We ran GFN1-xTB calculations in tblite for 10 crystals of space group Pm. The table shows the resulting shear modulus and bulk modulus. The column with mean atomic mass needs no calculation. The formula fixes it.

| crystal | shear modulus (GPa) | mean atomic mass (u) | bulk modulus (GPa) |
|---|---|---|---|
| Si4GeSnC2 | 52 | 41.0 | 101 |
| Si6SnC | 43 | 37.4 | 97 |
| Ge8Sn3C | 20 | 79.1 | 73 |
| Al8As3P5 | 34 | 37.2 | 69 |
| AlGa2InAsP3 | 32 | 56.1 | 69 |
| Al3GaAs2P2 | 34 | 45.3 | 67 |
| Al3InAs2P2 | 27 | 50.9 | 65 |
| Ga8As3P5 | 35 | 58.6 | 64 |
| In8As3P5 | 21 | 81.1 | 62 |
| Al2Ga4As3P3 | 32 | 54.2 | 62 |

Where the shear modulus is higher, the mean atomic mass is usually lower. The trend fails for Ga8As3P5 and Al3InAs2P2. Ga8As3P5 has the higher shear modulus of the two, 35 GPa against 27 GPa. Still, its mean atomic mass is higher, at 58.6 u against 50.9 u.

A further case is Si4GeSnC2 against Al8As3P5. With 52 GPa, Si4GeSnC2's shear modulus is higher than the 34 GPa of Al8As3P5. Even so, Si4GeSnC2's mean atomic mass of 41.0 u is higher than the 37.2 u of Al8As3P5. For the 3 crystals that contain indium, the shear modulus averages 27 GPa. The remaining crystals average 36 GPa. Of all crystals here, Si4GeSnC2 has the highest shear modulus (52 GPa) and Ge8Sn3C the lowest shear modulus (20 GPa).